Poisson's ratio, elastic constant C44 and Young's modulus of crystals of three elements, calculated values

For 13 crystals of three elements, the Poisson's ratio, elastic constant C44 and Young's modulus listed here were obtained from calculations with HSE06, carried out in the unnamed code.

```
crystal       structure  Poisson's ratio  C44 (GPa)  Young's modulus (GPa)
ZrTaC2            P-3m1            0.200      237.8                    524
Cd2SeO            P-4m2            0.386       18.4                     48
Ga2SiS            I-42d            0.252       50.4                    101
PtRhSi     half-Heusler            0.339       53.9                    230
Ti2Co3Ir3          R-3m            0.255      139.2                    412
NbVN2              P3m1            0.394       42.9                    165
HfTiAl4           F-43m            0.176       96.0                    239
V6CoRh             Pm-3            0.282      102.8                    322
MgTiN2             P3m1            0.399       11.1                    121
Ti2TaSi2         P4/mbm            0.229      135.7                    294
BeCu3S4           P-43m            0.332       38.6                     88
Mg2Sc6C           Fm-3m            0.230       65.8                    103
Ta2VC3            P-3m1            0.218      263.7                    575
```

The elastic constant C44 generally increases with the Young's modulus. Where the Young's modulus is higher, the elastic constant C44 is for the most part higher too. The tendency does not hold for NbVN2 and Mg2Sc6C. With a Young's modulus of 165 GPa, NbVN2 lies above Mg2Sc6C at 103 GPa, yet the elastic constant C44 of NbVN2 is lower, with 42.9 GPa against 65.8 GPa. The values of elastic constant C44 lie between 11.1 GPa, found for MgTiN2, and 263.7 GPa, found for Ta2VC3.